Table of ionisation energy and surface energy for films that contain calcium

The ionisation energy and surface energy given here for 11 films that contain calcium are calculated values (PBEsol, GPAW).

| crystal | crystal structure | film | ionisation energy (eV) | surface energy (J/m²) |
|---|---|---|---|---|
| SrCaO2(11-20) | P-6m2 | 5.1 Å | 2.47 | 1.22 |
| Ca2HN(10-10) | P-3m1 | 9.0 Å | 2.58 | 0.84 |
| Ca3SnH2(110) | Cmcm | 13.8 Å | 2.87 | 0.88 |
| Ca3BN3(110) | P4/mmm | 5.0 Å | 2.91 | 0.66 |
| SrCaSbI(110) | P4/mmm | 9.9 Å | 3.55 | 0.28 |
| CaBe2As2(11-20) | P-3m1 | 5.8 Å | 4.20 | 0.82 |
| CaCd2As2(11-20) | P-3m1 | 6.6 Å | 4.37 | 0.76 |
| CaLiGaAs2(11-20) | P3m1 | 6.2 Å | 4.41 | 0.70 |
| CaMgO4(001) | P2_1/c | 7.8 Å | 4.58 | 0.70 |
| CaMgTe2(11-20) | P3m1 | 9.5 Å | 5.49 | 0.30 |
| CaSO4(001) | Cmcm | 14.0 Å | 7.18 | 0.36 |

The ionisation energy tends to decrease as the surface energy increases: crystals whose surface energy is higher mostly have a lower ionisation energy. An exception is CaMgO4(001): its surface energy is higher than that of SrCaSbI(110) (0.70 J/m² against 0.28 J/m²), yet its ionisation energy is higher (4.58 eV against 3.55 eV).